Point defects in crystals that contain carbon compared by density of states near the Fermi level and outward shift of the neighbours

Below, density of states near the Fermi level and outward shift of the neighbours for 11 point defects in crystals that contain carbon. All of it was calculated in GPAW at the PBEsol level.

```
crystal     crystal structure                                                                                defect  DOS within 0.4 eV of the Fermi level (states/eV per atom)  mean outward shift of neighbours (Å)
Si4Ge2SnC3               P3m1                                      Ge-on-C antisite (site 2 of 3), cell of 30 atoms                                                      0.156                                   0.3
Si3GeSnC3                P3m1                                      Si-on-C antisite (site 3 of 3), cell of 32 atoms                                                      0.146                                   0.2
WSiC2                    P3m1  C vacancy (next to 4 Si), −0.5% biaxial strain in the (0001) plane, cell of 31 atoms                                                      0.364                                   0.2
Si8GeC3                  P3m1                                     Ge-on-Si antisite (site 5 of 8), cell of 36 atoms                                                      0.218                                   0.1
Ta2NbC3                 P-3m1                                                          Nb vacancy, cell of 23 atoms                                                      0.282                                   0.0
Ta3NbC4                I4/mmm                                            Ta vacancy (site 2 of 2), cell of 31 atoms                                                      0.304                                   0.0
TaSiC2                    R3m                                   C vacancy (next to 3 Si and 1 Ta), cell of 27 atoms                                                      0.358                                  −0.1
TaSi4C5                  P3m1                                                   Si-on-Ta antisite, cell of 40 atoms                                                      0.145                                  −0.2
Ga3InC3                 P-6m2                                                   Ga-on-In antisite, cell of 28 atoms                                                      0.235                                  −0.2
Ge7C                     C2/m                                                           C vacancy, cell of 31 atoms                                                      0.173                                  −0.2
Si2GeC                     Cm                                            Ge vacancy (site 2 of 3), cell of 35 atoms                                                      0.173                                  −0.4
```

In this table, outward shift of the neighbours and density of states near the Fermi level show no clear relation. Averaged over the 5 crystals that contain germanium, the density of states near the Fermi level is 0.173 states/eV per atom, against 0.281 states/eV per atom for the rest.